For 13 nitrogen-doped crystals, the table gives the change in volume per atom and distance to the site's neighbours that GFN1-xTB calculations in tblite 0.8.0 yield.

| crystal | crystal structure | defect | change in volume (%) | mean distance to neighbours (Å) |
|---|---|---|---|---|
| InAs | wurtzite | N-doped, cell of 36 atoms | −3.3 | 2.283 |
| AlGa7As8 | Pm | N-doped, cell of 32 atoms | −3.6 | 2.172 |
| AlGa2As2P | Pm | N-doped, cell of 24 atoms | −4.0 | 2.157 |
| TiC | rock salt | N-doped, cell of 32 atoms | −0.4 | 2.139 |
| Al2AsP | P3m1 | N-doped, cell of 48 atoms | −1.9 | 2.092 |
| Al4As3P | Amm2 | N-doped, cell of 32 atoms | −3.4 | 2.046 |
| SiGe | zinc blende | N-doped, cell of 32 atoms | −4.6 | 2.017 |
| W4Se5S3 | P3m1 | N-doped, cell of 36 atoms | −0.8 | 2.009 |
| WMoS4 | P-6m2 | N-doped, cell of 24 atoms | −1.3 | 2.003 |
| WMo3S8 | Pmm2 | N-doped, cell of 24 atoms | −1.3 | 1.998 |
| TiO | Pm-3m | N-doped, cell of 24 atoms | 0.0 | 1.975 |
| RuO2 | rutile | N-doped, cell of 24 atoms | 0.5 | 1.877 |
| C | diamond | N-doped, cell of 54 atoms | 0.4 | 1.569 |

The smallest distance to the site's neighbours belongs to N-doped C (1.569 Å), the largest distance to the site's neighbours to N-doped InAs (2.283 Å). Crystals with a larger change in volume per atom mostly have a smaller distance to the site's neighbours. The tendency does not hold for N-doped InAs and N-doped SiGe. Although N-doped InAs has a larger change in volume per atom (−3.3 % against −4.6 %), its distance to the site's neighbours is larger than that of N-doped SiGe (2.283 Å against 2.017 Å). The mean distance to the site's neighbours is 2.150 Å among the 5 crystals that contain arsenic, compared with 1.948 Å among the others.